Listed below are 10 films that contain chlorine together with their band gap and ionisation energy, as obtained from calculations with PBEsol in VASP.

| crystal | crystal structure | film | band gap (eV) | ionisation energy (eV) |
|---|---|---|---|---|
| Ca2NCl(11-20) | R-3m | 9.0 Å | 1.145 | 2.91 |
| CsTlCl2(001) | – | 14 Å, Tl at the surface | 3.423 | 6.17 |
| AgBi2S3Cl(010) | P2_1/m | 4.0 Å | 1.517 | 5.43 |
| Li4BrCl3(010) | C2/m | 7.3 Å | 4.859 | 6.59 |
| MnZnCl2F2(100) | Cmmm | 6.8 Å | 1.198 | 6.28 |
| Ba2ICl3(001) | – | 9 Å, I at the surface | 4.261 | 6.46 |
| Na3LiAgBr2Cl3(100) | Imm2 | 7.9 Å | 2.399 | 5.53 |
| NaAgBrCl(11-20) | R3m | 8.1 Å | 2.341 | 5.59 |
| NaAgCl2(001) | – | 11 Å, Na at the surface | 1.680 | 4.61 |
| AgCl(110) | rock salt | 3.8 Å | 1.717 | 6.05 |

The band gap and the ionisation energy show a broad tendency to go together. Crystals with a larger band gap mostly also have a higher ionisation energy. A counterexample is provided by Na3LiAgBr2Cl3(100) and MnZnCl2F2(100). The former has the larger band gap, 2.399 eV as opposed to 1.198 eV, but the lower ionisation energy, 5.53 eV as opposed to 6.28 eV. Among the entries, Li4BrCl3(010) has the highest ionisation energy, at 6.59 eV, and Ca2NCl(11-20) has the lowest ionisation energy, at 2.91 eV.